This table brings together 9 crystals of space group Cmmm that contain arsenic and their lattice parameter c and formation energy. The numbers come from r2SCAN calculations run in the unnamed plane-wave code.

```
crystal	c (Å)	formation energy (eV/atom)
Na3ScAs2	3.73	-0.573
NbAsSe4	3.72	-0.309
Al4SbAs2P	3.69	-0.197
NbAsO4	3.12	-1.947
InAsO4	3.02	-1.442
MgGa2As2	2.77	0.149
Ga2HgAs2	2.76	0.121
Ga2AgAs2	2.71	0.165
ZnGa2As2	2.69	0.150
```

No crystal here goes above the lattice parameter c of Na3ScAs2, which is 3.73 Å, or below that of ZnGa2As2, which is 2.69 Å. As a rule of thumb, the formation energy tends to be lower where the lattice parameter c is larger. There are exceptions. Not all crystals follow this pattern. The lattice parameter c is larger for Na3ScAs2 (3.73 Å) than for NbAsO4 (3.12 Å), whereas the formation energy of Na3ScAs2 (-0.573 eV/atom) is higher than that of NbAsO4 (-1.947 eV/atom).